### Results for crystals of space group R-3: lattice parameter a, band gap, formation energy and density

The table lists the lattice parameter a, band gap, formation energy and density of 20 crystals of space group R-3. All values were calculated with LAK in VASP.

<table>
<tr><th>crystal</th><th>a (Å)</th><th>band gap (eV)</th><th>formation energy (eV/atom)</th><th>density (g/cm³)</th></tr>
<tr><td>Na2PdO6</td><td>5.946</td><td>0.6</td><td>-0.76</td><td>4.06</td></tr>
<tr><td>Na2PtO6</td><td>5.960</td><td>1.5</td><td>-0.81</td><td>5.47</td></tr>
<tr><td>AgSbO3</td><td>5.371</td><td>0.9</td><td>-1.34</td><td>6.48</td></tr>
<tr><td>TlSbO3</td><td>5.362</td><td>3.2</td><td>-1.58</td><td>6.66</td></tr>
<tr><td>Ag2WSnO6</td><td>5.571</td><td>2.5</td><td>-1.62</td><td>8.26</td></tr>
<tr><td>Cu2WSnO6</td><td>5.266</td><td>0.7</td><td>-1.65</td><td>7.78</td></tr>
<tr><td>KSbO3</td><td>5.414</td><td>3.7</td><td>-1.92</td><td>4.50</td></tr>
<tr><td>TaPb2BiO6</td><td>6.177</td><td>2.4</td><td>-2.02</td><td>9.55</td></tr>
<tr><td>Na2WSnO6</td><td>5.482</td><td>3.4</td><td>-2.24</td><td>6.28</td></tr>
<tr><td>SnPbB2O6</td><td>5.004</td><td>4.3</td><td>-2.28</td><td>6.00</td></tr>
<tr><td>BaSnB2O6</td><td>5.067</td><td>4.7</td><td>-2.70</td><td>4.74</td></tr>
<tr><td>SrSnB2O6</td><td>4.979</td><td>4.7</td><td>-2.71</td><td>4.46</td></tr>
<tr><td>CaSnB2O6</td><td>4.890</td><td>4.9</td><td>-2.71</td><td>4.13</td></tr>
<tr><td>LiNbO3</td><td>5.278</td><td>4.2</td><td>-2.74</td><td>4.26</td></tr>
<tr><td>Sr2TaBiO6</td><td>6.062</td><td>3.1</td><td>-2.82</td><td>7.20</td></tr>
<tr><td>La2CdSiO6</td><td>5.726</td><td>4.4</td><td>-3.06</td><td>6.71</td></tr>
<tr><td>La2ZnSiO6</td><td>5.497</td><td>4.8</td><td>-3.18</td><td>6.70</td></tr>
<tr><td>CaLa2SiO6</td><td>5.703</td><td>4.9</td><td>-3.46</td><td>5.78</td></tr>
<tr><td>La2MgSiO6</td><td>5.432</td><td>4.5</td><td>-3.48</td><td>6.28</td></tr>
<tr><td>La2ScAlO6</td><td>5.620</td><td>5.0</td><td>-3.77</td><td>5.97</td></tr>
</table>

The band gap ranges from 0.6 eV for Na2PdO6 to 5.0 eV for La2ScAlO6. The band gap tends to fall as the formation energy rises. It is mostly smaller where the formation energy is higher.

SnPbB2O6 and Sr2TaBiO6 break the tendency. With -2.28 eV/atom, the formation energy of SnPbB2O6 is higher than the -2.82 eV/atom of Sr2TaBiO6. Its band gap, 4.3 eV, is larger than the 3.1 eV of Sr2TaBiO6. The tendency fails for CaSnB2O6 and La2MgSiO6 too. With -2.71 eV/atom against -3.48 eV/atom, CaSnB2O6 has the higher formation energy. Its band gap, 4.9 eV, is larger than the 4.5 eV found for La2MgSiO6. 3 crystals in the table contain sodium. Their mean band gap is 1.8 eV. The others average 3.7 eV.